For this table I ran VASP 6.6.1 with PBE on 13 crystals that contain gallium and took their density and volume per atom from the output. I added the mean atomic mass for comparison, but it comes straight from the formula rather than from the calculations.

| crystal | structure | mean atomic mass (u) | density (g/cm³) | volume per atom (Å³) |
|---|---|---|---|---|
| GaInPb3 | cubic perovskite | 161.23 | 6.7 | 40.1 |
| GaAs3 | P3m1 | 73.62 | 5.3 | 22.9 |
| GaRe2Sb3 | P-3m1 | 134.57 | 10.0 | 22.2 |
| Al3GaIr | P4/mmm | 68.58 | 5.2 | 21.9 |
| Ga2InO | R-3m | 67.57 | 5.2 | 21.4 |
| Ga2PdS2 | P4mm | 62.00 | 4.9 | 21.2 |
| Ga3As4Se | P4/mmm | 73.48 | 5.9 | 20.9 |
| ZrGa2S2 | P6/mmm | 58.96 | 4.9 | 20.0 |
| GaMo | P-43m | 82.84 | 7.5 | 18.3 |
| Ga2SbP3 | P4/mmm | 59.02 | 5.5 | 18.0 |
| Al2GaP3 | P-3m1 | 36.10 | 3.4 | 17.8 |
| ScGa3N2 | P3m1 | 47.02 | 5.0 | 15.6 |
| YGaF4 | P6/mmm | 39.10 | 4.8 | 13.6 |

GaInPb3 comes out on top in volume per atom at 40.1 Å³, while YGaF4 sits at the bottom with 13.6 Å³. I see a general trend: a higher mean atomic mass usually comes with a larger volume per atom. GaMo and Ga2InO don't fit the trend. Although GaMo has the higher mean atomic mass (82.84 u versus 67.57 u), its volume per atom is smaller: 18.3 Å³ against 21.4 Å³.